**Elastic constant C12 and mean nearest-neighbour distance across a set of crystals of the CsCl type**

Each row of the table belongs to one of 6 crystals of the CsCl type and gives elastic constant C12 and mean nearest-neighbour distance, calculated with PBEsol in the unnamed code.

| crystal | C12 (GPa) | mean nearest-neighbour distance (Å) |
|---|---|---|
| LaMg | 30.9 | 3.38 |
| YMg | 37.9 | 3.26 |
| LaIn | 48.5 | 3.37 |
| ThP | 63.8 | 3.04 |
| ThAs | 67.2 | 3.12 |
| FeSn | 112.3 | 2.67 |

FeSn shows the highest elastic constant C12 here (112.3 GPa), LaMg the lowest (30.9 GPa). Crystals with a larger mean nearest-neighbour distance mostly have a lower elastic constant C12, though not without exceptions. Against the trend, the elastic constant C12 of LaIn (48.5 GPa) is higher than that of YMg (37.9 GPa), even though the mean nearest-neighbour distance of LaIn is larger, 3.37 Å against 3.26 Å.